### Point defects in crystals that contain platinum: calculated density of states near the Fermi level and change in volume per atom

This memo covers 13 point defects in crystals that contain platinum. For each one the table gives the density of states near the Fermi level and change in volume per atom, calculated with HSE06 in the unnamed code.

<table>
<tr><th>crystal</th><th>crystal structure</th><th>defect</th><th>DOS within 0.4 eV of the Fermi level (states/eV per atom)</th><th>change in volume (%)</th></tr>
<tr><td>InPt7</td><td>Fm-3m</td><td>Hg-doped, cell of 32 atoms</td><td>0.80</td><td>0.0</td></tr>
<tr><td>PtMo3</td><td>Pm-3n</td><td>Ag-doped, cell of 32 atoms</td><td>0.76</td><td>0.3</td></tr>
<tr><td>V3Pt</td><td>Pm-3n</td><td>4.17% Hf</td><td>0.74</td><td>2.0</td></tr>
<tr><td>VPt3</td><td>I4/mmm</td><td>6.67% Au</td><td>0.58</td><td>1.0</td></tr>
<tr><td>In2Pt</td><td>antifluorite</td><td>6.25% Ga</td><td>0.37</td><td>-1.2</td></tr>
<tr><td>Pt3Sn4</td><td>R-3m</td><td>25% Pb</td><td>0.28</td><td>3.0</td></tr>
<tr><td>Mg2Pt</td><td>I4/mcm</td><td>Tl-doped, cell of 24 atoms</td><td>0.28</td><td>0.8</td></tr>
<tr><td>AlPt2</td><td>Pnma</td><td>6.25% Pd</td><td>0.28</td><td>-0.1</td></tr>
<tr><td>Ag3Pt</td><td>Cu3Au type</td><td>Ni-doped, cell of 32 atoms</td><td>0.26</td><td>-0.7</td></tr>
<tr><td>Pt2Sn3</td><td>P6_3/mmc</td><td>4.17% Al</td><td>0.26</td><td>-0.9</td></tr>
<tr><td>MgPt5P</td><td>P4/mmm</td><td>Pb-doped, cell of 28 atoms</td><td>0.21</td><td>1.7</td></tr>
<tr><td>AlPt</td><td>P2_13</td><td>12.5% Mn</td><td>0.17</td><td>1.9</td></tr>
<tr><td>CoPtO2</td><td>R-3m</td><td>Zr-doped, cell of 28 atoms</td><td>0.13</td><td>2.3</td></tr>
</table>

No crystal in the table exceeds Pt3Sn4 with 25% Pb in change in volume per atom (3.0 %), and none falls below In2Pt with 6.25% Ga (-1.2 %). Within this table, the change in volume per atom does not follow the density of states near the Fermi level in either direction.